Crystals of space group R3m that contain sulfur and their calculated formation energy and band gap

Listed here are 12 crystals of space group R3m that contain sulfur together with their formation energy and band gap, which were computed with PBEsol using Quantum ESPRESSO 7.5. The mean atomic mass needs no calculation of the crystal and is obtained from the formula alone.

```
crystal      formation energy (eV/atom)  mean atomic mass (u)  band gap (eV)
Cd2Hg3Se2S3                      −0.348                108.07           0.00
Hg5Te4S                          −0.109                154.54           0.00
Cd3Hg2SeS4                       −0.440                 94.56           0.00
MnHgS2                           −0.300                 79.91           0.00
Cd5Hg2TeS6                       −0.441                 91.66           0.00
Cd5TeSe2S2                       −0.522                 91.17           0.00
CdCuS2                           −0.337                 60.02           0.00
Ge7Se4S3                         −0.261                 65.75           0.28
Zn4Cd3Se3S4                      −0.656                 68.85           0.66
CsRbSI3Br3                       −0.927                 96.76           0.72
Mg4TeSeS2                        −1.180                 45.99           1.22
MgZnS2                           −1.107                 38.45           2.36
```

There is a general tendency for the formation energy to be lower in crystals whose band gap is larger. The tendency does not hold for every pair. Ge7Se4S3 has the larger band gap (0.28 eV against 0.00 eV for Cd3Hg2SeS4), yet its formation energy of −0.261 eV/atom is higher than that of Cd3Hg2SeS4, at −0.440 eV/atom. For the 5 crystals that contain mercury, the mean formation energy comes to −0.328 eV/atom, and for the others to −0.713 eV/atom.

The band gaps obtained with PBEsol are, as a rule, smaller than those found by measurement.